The Debye temperature, elastic constant C44, shear modulus and elastic constant C12 of crystals of space group P3m1 that contain carbon, calculated

Listed below are 9 crystals of space group P3m1 that contain carbon with their Debye temperature, elastic constant C44, shear modulus and elastic constant C12. All values were calculated with PET-OMat-S, using UPET 0.3.1. A calculated crystal is not necessarily one that can be made, and some of those here exist only on paper.

\begin{tabular}{lrrrr}
\hline
crystal & elastic Debye temperature (K) & C44 (GPa) & shear modulus (GPa) & C12 (GPa) \\
\hline
VSnPbC & 231.81 & 21.4 & 28 & 42.13 \\
Si5PbC6 & 752.61 & 107.0 & 134 & 77.43 \\
TiNbC & 430.36 & 33.4 & 58 & 86.55 \\
TiTaC & 405.90 & 53.6 & 83 & 90.43 \\
TiAl2W3C2 & 432.87 & 118.5 & 101 & 91.91 \\
TiVC & 499.89 & 36.3 & 60 & 100.44 \\
Nb2Cr2SiC3 & 611.05 & 137.1 & 111 & 127.22 \\
Zr2NbCN2 & 631.76 & 164.7 & 139 & 142.43 \\
Ta2Mo4CN5 & 639.93 & 247.1 & 196 & 202.86 \\
\hline
\end{tabular}

A higher Debye temperature tends to go with a higher shear modulus, though not in every case. Not every pair follows the tendency. Si5PbC6 has a higher Debye temperature than Zr2NbCN2 (752.61 K and 631.76 K), but its shear modulus is lower (134 GPa and 139 GPa).

Of the crystals listed, Si5PbC6 has the highest Debye temperature (752.61 K). The lowest belongs to VSnPbC (231.81 K). In the series TiVC 499.89 K, TiNbC 430.36 K, TiTaC 405.90 K, one element moves down a group and the Debye temperature falls at each step.